Results: mean nearest-neighbour distance, work function and surface energy for films with (10-10) faces that contain silicon

For 9 films with (10-10) faces that contain silicon I calculated the mean nearest-neighbour distance, work function and surface energy with PBEsol, using the unnamed plane-wave code. The results are in the table.

\begin{tabular}{lrrrrr}
\hline
crystal & crystal structure & film & mean nearest-neighbour distance (Å) & work function (eV) & surface energy (J/m²) \\
\hline
ZrReSi(10-10) & P-62m & 18.0 Å & 2.5667 & 4.068 & 3.009 \\
TiReSi(10-10) & P-62m & 7.8 Å & 2.4768 & 4.604 & 2.988 \\
MnAl2Si(10-10) & P6\_3/mmc & 6.9 Å & 2.4526 & 4.434 & 2.361 \\
Zr3Ti3SiGe2(10-10) & P-62m & 18.2 Å & 2.6459 & 3.645 & 2.340 \\
ScCuSi(10-10) & P-62m & 16.4 Å & 2.5297 & 3.197 & 2.045 \\
CoNiSi4(10-10) & R-3m & 6.5 Å & 2.2704 & 4.902 & 2.041 \\
Co2PdSi6(10-10) & P-3m1 & 9.8 Å & 2.2843 & 4.999 & 1.863 \\
Pd2Si(10-10) & P-62m & 11.2 Å & 2.4089 & 4.839 & 1.725 \\
Si3Ge6SnPb2(10-10) & P31m & 12.4 Å & 2.4880 & 3.989 & 0.581 \\
\hline
\end{tabular}

- Sorting by work function roughly reverses the order by mean nearest-neighbour distance, since larger work functions tend to come with smaller mean nearest-neighbour distances.
- An exception is ZrReSi(10-10): its work function is larger than that of ScCuSi(10-10) (4.068 eV against 3.197 eV), yet its mean nearest-neighbour distance is larger (2.5667 Å against 2.5297 Å).
- I get the largest mean nearest-neighbour distance for Zr3Ti3SiGe2(10-10), at 2.6459 Å, and the smallest mean nearest-neighbour distance for CoNiSi4(10-10), at 2.2704 Å.